Computed values: volume per atom and density of crystals of four elements

The table covers 15 crystals of four elements. Its columns give the volume per atom and density, computed with revPBE in SIESTA. Mean atomic mass comes from the chemical formula alone. No calculation was needed for it.

| crystal | structure | mean atomic mass (u) | volume per atom (Å³) | density (g/cm³) |
|---|---|---|---|---|
| Ta3WMoC5 | Imm2 | 88.3 | 11.02 | 13.306 |
| ZrHfRuN3 | P2_1/m | 68.8 | 11.69 | 9.773 |
| Ta3VCr2C6 | P3 | 64.2 | 10.94 | 9.738 |
| ZrHfNbN3 | P2_1/m | 67.4 | 11.79 | 9.498 |
| HfTiW2O8 | Cmm2 | 60.2 | 11.81 | 8.463 |
| Co3PtSi3Ge | Pm | 66.1 | 13.25 | 8.285 |
| Zr3HfTiN5 | Imm2 | 57.0 | 11.78 | 8.034 |
| MgHgPb3Te5 | R3m | 148.4 | 33.45 | 7.369 |
| Sr2TiTaO6 | Fm-3m | 50.0 | 13.10 | 6.340 |
| Al8Ni2PtRu | C2 | 52.4 | 15.42 | 5.648 |
| LiY3Zn2Pd2 | R-3m | 77.2 | 23.25 | 5.510 |
| YScGaN3 | I4mm | 40.9 | 12.70 | 5.354 |
| BaSrTi2O6 | Amm2 | 41.7 | 13.25 | 5.223 |
| LiCrAsBr | P3m1 | 53.4 | 20.50 | 4.329 |
| Na2YAuF6 | Fm-3m | 44.6 | 19.85 | 3.730 |

- Here density and volume per atom mostly move in opposite directions. A higher density usually comes with a smaller volume per atom.
- Compare MgHgPb3Te5 and BaSrTi2O6. MgHgPb3Te5 has the higher density, 7.369 g/cm³ against 5.223 g/cm³. But its volume per atom, 33.45 Å³, is larger than the 13.25 Å³ of BaSrTi2O6.
- The atoms of MgHgPb3Te5 take up more room than those of BaSrTi2O6. Even so, MgHgPb3Te5 is denser. Its atoms average 148.4 u, compared with 41.7 u. Since density is mean atomic mass over volume per atom, the heavier atoms explain it fully.